Using PBE within CP2K, we calculated the volume per atom, minimum direct gap and density of 7 crystals that contain ruthenium. The results are collected in the table. The mean atomic mass requires no calculation and is obtained from the chemical formula.

| crystal | structure | volume per atom (Å³) | minimum direct gap (eV) | density (g/cm³) | mean atomic mass (u) |
|---|---|---|---|---|---|
| Ca2RuH6 | Fm-3m | 10.362 | 2.392 | 3.33 | 20.81 |
| NbRuSb | half-Heusler | 20.095 | 1.375 | 8.70 | 105.25 |
| RuS2 | Pnnm | 15.689 | 1.357 | 5.83 | 55.06 |
| RuSe2 | Pnnm | 18.928 | 1.092 | 7.57 | 86.34 |
| RuTe2 | Pnnm | 24.078 | 0.943 | 8.19 | 118.76 |
| RuOsAs4 | P2/m | 17.450 | 0.714 | 9.37 | 98.50 |
| RuGe | zinc blende | 20.989 | 0.337 | 6.87 | 86.85 |

The largest volume per atom in the table, 24.078 Å³, belongs to RuTe2, and the smallest, 10.362 Å³, to Ca2RuH6. Crystals with a larger volume per atom tend to have a higher mean atomic mass. One departure from the trend concerns RuSe2 and RuOsAs4: the volume per atom of RuSe2 is larger (18.928 Å³ versus 17.450 Å³), yet its mean atomic mass (86.34 u) is lower than that of RuOsAs4 (98.50 u). For RuS2 15.689 Å³, RuSe2 18.928 Å³, RuTe2 24.078 Å³, the volume per atom increases consistently as the varied element moves down its group. Volumes computed with PBE tend to be somewhat larger than experimental ones, so the corresponding densities are slightly underestimated.